Crystals of space group P4mm: calculated Fermi velocity and density of states near the Fermi level

We calculate the Fermi velocity and density of states near the Fermi level of 13 crystals of space group P4mm with r2SCAN, using VASP, and collect the results in the table below. The structures come from an earlier relaxation with PBEsol, not with the method used here. The mean atomic mass is not a result of the calculations. It follows directly from the formula.

| crystal | mean Fermi velocity (×10⁵ m/s) | DOS within 0.2 eV of the Fermi level (states/eV per atom) | mean atomic mass (u) |
|---|---|---|---|
| CuAsO2 | 6.1 | 0.3 | 43 |
| TiAlCoNi | 2.7 | 0.9 | 48 |
| ZnCrFeNi | 2.8 | 0.7 | 58 |
| AlNiCuMo | 4.9 | 0.5 | 61 |
| AlNiCuRu | 2.7 | 0.9 | 63 |
| NiPdSiGe | 6.7 | 0.3 | 66 |
| TiCu2Mo | 2.3 | 1.0 | 68 |
| CoCu2Sn | 4.4 | 0.5 | 76 |
| NiPtSi2 | 6.1 | 0.2 | 77 |
| CdCoIrSi | 6.7 | 0.3 | 98 |
| NiIrRuGe | 4.3 | 0.5 | 106 |
| CdFePtPb | 3.5 | 0.7 | 143 |
| IrRuGePb | 4.3 | 0.5 | 143 |

Sort the table by density of states near the Fermi level, and the Fermi velocity mostly decreases along it. NiPdSiGe does not fit this tendency: its density of states near the Fermi level is higher than that of NiPtSi2 (0.3 states/eV per atom against 0.2 states/eV per atom), yet its Fermi velocity is higher, 6.7 ×10⁵ m/s against 6.1 ×10⁵ m/s. The mean Fermi velocity is 6.5 ×10⁵ m/s for the 3 crystals that contain silicon and 3.8 ×10⁵ m/s for the rest.